Table of ionisation energy, electron affinity and minimum direct gap for films with (001) faces

For 9 films with (001) faces, the ionisation energy, electron affinity and minimum direct gap were calculated with r2SCAN in the unnamed plane-wave code and collected in the table below.

```
crystal        crystal structure             film  ionisation energy (eV)  electron affinity (eV)  minimum direct gap (eV)
Ge(001)                  diamond  5.8 Å, H-capped                   5.270                     3.0                     2.34
Si(001)                  diamond  4.1 Å, H-capped                   5.860                     3.3                     2.80
LaYO3(001)                  C2/m           11.4 Å                   5.212                     1.2                     4.04
LiNbO3(001)                 C2/c            9.8 Å                   6.509                     3.3                     3.24
GeN2(001)                   Pa-3            4.7 Å                   5.303                     3.8                     2.05
NbGaO4(001)                 P2/c            7.4 Å                   7.028                     4.0                     3.08
Na2Be2O3(001)             P2_1/c            9.8 Å                   4.913                     1.2                     3.72
GeO2(001)               P4_12_12           10.8 Å                   8.327                     5.5                     2.82
YSc2N3(001)                 Cmcm           11.7 Å                   3.408                     2.9                     0.54
```

- A higher ionisation energy tended to go with a larger electron affinity in this table.
- LaYO3(001) and YSc2N3(001) did not fit this. The ionisation energy of LaYO3(001) was higher (5.212 eV against 3.408 eV), but its electron affinity, 1.2 eV, was smaller than the 2.9 eV of YSc2N3(001).
- Of all entries, GeO2(001) had the highest ionisation energy, at 8.327 eV, and YSc2N3(001) the lowest, at 3.408 eV.
- The 5 crystals that contain oxygen averaged 6.398 eV in ionisation energy, while all other crystals averaged 4.960 eV.